# Computed elastic constant C12, transverse speed of sound, maximum zone-centre phonon frequency without LO shift and elastic constant C33 of selected crystals of space group P6_3/mmc

The following elastic constant C12, transverse speed of sound, maximum zone-centre phonon frequency without LO shift and elastic constant C33 of 7 crystals of space group P6_3/mmc come from calculations I ran in SevenNet with SevenNet-0.

| crystal | C12 (GPa) | transverse speed of sound (km/s) | max. phonon at Γ, no LO shift (cm⁻¹) | C33 (GPa) |
|---|---|---|---|---|
| BaTiTe3 | 31.91 | 0.751 | 129.6 | 34 |
| Ni2AuSn3 | 82.45 | 1.544 | 199.9 | 154 |
| NaAgSn | 44.70 | 1.606 | 217.9 | 72 |
| Zr2CO | 126.25 | 3.302 | 530.5 | 346 |
| TiMo2N | 227.81 | 2.259 | 557.9 | 332 |
| Sc2Zn2O5 | 142.98 | 3.324 | 649.0 | 227 |
| MnHI | 20.95 | 1.764 | 2060.0 | 108 |

The transverse speed of sound is highest for Sc2Zn2O5 and lowest for BaTiTe3. As a rule, a higher elastic constant C33 goes with a higher transverse speed of sound in this table, with some exceptions. The tendency does not hold for Ni2AuSn3 and NaAgSn. Although Ni2AuSn3 has the higher elastic constant C33, 154 GPa compared with 72 GPa, its transverse speed of sound of 1.544 km/s is lower than the 1.606 km/s of NaAgSn.